The table lists the transverse speed of sound, minimum optical phonon frequency and longitudinal speed of sound of 11 crystals that contain titanium, as calculated with PET-MAD-S 1.6 in UPET. No calculation is required for the mean atomic mass, which is determined by the formula.

| crystal | structure | transverse speed of sound (km/s) | min. optical phonon at Γ (cm⁻¹) | mean atomic mass (u) | longitudinal speed of sound (km/s) |
|---|---|---|---|---|---|
| BaTiS4 | C2/c | 2.08 | 50 | 52.24 | 4.089 |
| TiWCN | Cm | 3.48 | 83 | 64.43 | 6.375 |
| Ti2TaNbN4 | Cmmm | 3.69 | -215 | 53.20 | 6.976 |
| HfTiN2 | P4/nmm | 3.76 | 94 | 63.59 | 6.485 |
| TiMoC | I-4m2 | 3.93 | 143 | 51.94 | 7.032 |
| Hf2TiC2N | I4mm | 4.04 | 116 | 73.81 | 6.512 |
| TiTaNbC3 | I4mm | 4.35 | 122 | 59.63 | 7.214 |
| HfTi2CN2 | Imm2 | 4.41 | 165 | 52.37 | 7.451 |
| TiTaVSi6 | P2 | 4.69 | 147 | 49.81 | 7.423 |
| Zr2Ti2CN3 | R-3m | 5.11 | 135 | 41.53 | 8.640 |
| TiAlN2 | R3m | 5.21 | 213 | 25.72 | 9.369 |

Crystals with a higher minimum optical phonon frequency tend to have a higher transverse speed of sound as well. An exception is formed by TiMoC and TiTaNbC3: the minimum optical phonon frequency of TiMoC (143 cm⁻¹) is higher than that of TiTaNbC3 (122 cm⁻¹), yet its transverse speed of sound (3.93 km/s) is lower than that of TiTaNbC3 (4.35 km/s). The minimum optical phonon frequency ranges from -215 cm⁻¹ for Ti2TaNbN4 to 213 cm⁻¹ for TiAlN2. In the table of phonon frequencies, a negative value is used to denote an imaginary frequency, and such a frequency indicates that the structure is not stable in this form.